For 6 crystals with the cubic perovskite structure, the table gives the band gaps as calculated with PW91 in PySCF. Structural relaxation was carried out beforehand with PBE. The mean atomic mass is not computed but derived from the chemical formula.

```
crystal,band gap (eV),mean atomic mass (u)
HfGeO3,1.426,59.82
RbMgF3,6.896,33.35
TlPbI3,1.292,158.46
PbSbO3,0.000,75.39
KMgF3,6.977,24.08
CsMgF3,6.650,42.84
```

A higher mean atomic mass mostly goes with a smaller band gap. Against this tendency, TlPbI3 has a higher mean atomic mass than PbSbO3 (158.46 u and 75.39 u) and still a larger band gap (1.292 eV and 0.000 eV). For the 3 crystals that contain fluorine, the mean band gap is 6.841 eV, compared with 0.906 eV for the rest. In the table, the largest band gap belongs to KMgF3 (6.977 eV) and the smallest band gap to PbSbO3 (0.000 eV).